**Films with (110) faces that contain oxygen compared by surface energy and mean nearest-neighbour distance**

Below you will find 13 films with (110) faces that contain oxygen, each with its surface energy and mean nearest-neighbour distance. These numbers were calculated, not measured: the method is PET-OMat-S, and the program is UPET.

| crystal | crystal structure | film | surface energy (J/m²) | mean nearest-neighbour distance (Å) |
|---|---|---|---|---|
| HfSiO4(110) | I4_1/amd | 6.9 Å | 1.22 | 1.73 |
| GeO2(110) | rutile | 12.5 Å | 0.80 | 1.87 |
| Y2Si2O7(110) | C2/m | 10.8 Å | 0.92 | 1.75 |
| Mg2As2O7(110) | C2/m | 5.1 Å | 0.56 | 1.77 |
| MnNiO2(110) | P4/mmm | 6.5 Å | 0.63 | 2.14 |
| TiO2(110) | I4_1/amd | 5.4 Å | 0.90 | 1.83 |
| ZrTi2N2O(110) | I4mm | 4.4 Å | 0.95 | 2.11 |
| BiVO4(110) | I4_1/amd | 5.2 Å | 0.41 | 1.83 |
| VCrO4(110) | Cmcm | 4.6 Å | 0.43 | 1.82 |
| Ge2N2O(110) | Cmc2_1 | 19.7 Å | 1.31 | 1.80 |
| Lu2Si2O7(110) | C2/m | 10.7 Å | 0.97 | 1.74 |
| CaCrO4(110) | I4_1/amd | 13.0 Å | 0.41 | 1.78 |
| HfSnO4(110) | I4_1md | 4.8 Å | 1.15 | 1.99 |

Of all the crystals in the table, MnNiO2(110) has the largest mean nearest-neighbour distance, 2.14 Å, and HfSiO4(110) has the smallest, 1.73 Å. If you compare the surface energy with the mean nearest-neighbour distance, no clear pattern shows up in this table.